### Calculated minimum direct gaps for crystals of two elements

Table of minimum direct gaps, calculated with LDA in ABINIT, covering 9 crystals of two elements. Geometries: taken from a prior relaxation with r2SCAN+D3(BJ). The column of mean atomic mass was worked out from the formulae, not calculated.

```
crystal  structure  minimum direct gap (eV)  mean atomic mass (u)
PbI2        P6_3mc                     2.08                153.67
PbO         P4/nmm                     2.18                111.60
Te2C          Cmce                     0.82                 89.07
ZrCl4         P2/c                     3.46                 46.60
TiCl4         P2/c                     2.34                 37.93
RuO4          C2/c                     2.43                 33.01
MgCl2         R-3m                     5.23                 31.74
SiS2      P4_2/nmc                     1.79                 30.74
NiO2     CdI2 type                     0.92                 30.23
```

Plotted against the minimum direct gap, the mean atomic mass would show no clear pattern for these entries.